## Calculated mean nearest-neighbour distance and density for crystals of space group R3m that contain phosphorus

We ran GFN1-xTB calculations in tblite 0.8.0 on 8 crystals of space group R3m that contain phosphorus, and what you see in the table are the resulting mean nearest-neighbour distance and density. The mean atomic mass isn't something we calculated. It follows directly from the formula.

```
crystal,mean nearest-neighbour distance (Å),density (g/cm³),mean atomic mass (u)
In5As2P2N,2.4759,5.312,80.0
In8As5P3,2.6018,5.239,86.6
In8SbAs2P5,2.5979,5.034,84.1
Ga5As2P2N,2.3309,4.505,57.4
B8As3PN4,1.7152,4.325,24.9
B5As2P2N,1.8792,4.124,28.0
AlB3As2P2,2.0567,3.890,33.9
Al5As2P2N,2.2656,3.039,36.1
```

Among these crystals, In5As2P2N has the highest density, 5.312 g/cm³, while Al5As2P2N has the lowest, 3.039 g/cm³. Now compare mean atomic mass with density: crystals with a higher mean atomic mass mostly have a higher density too. Not every crystal fits, though. Al5As2P2N has a mean atomic mass of 36.1 u against 24.9 u for B8As3PN4, but its density, at 3.039 g/cm³, is lower than the 4.325 g/cm³ of B8As3PN4. Although the atoms of Al5As2P2N are heavier, it is the less dense of the two. The reason is that they take up more room: 19.7 Å³ per atom against 9.6 Å³ for B8As3PN4, and density is mean atomic mass divided by volume per atom. Averaged over the 3 crystals that contain indium, the density is 5.195 g/cm³, while the others come to 3.977 g/cm³.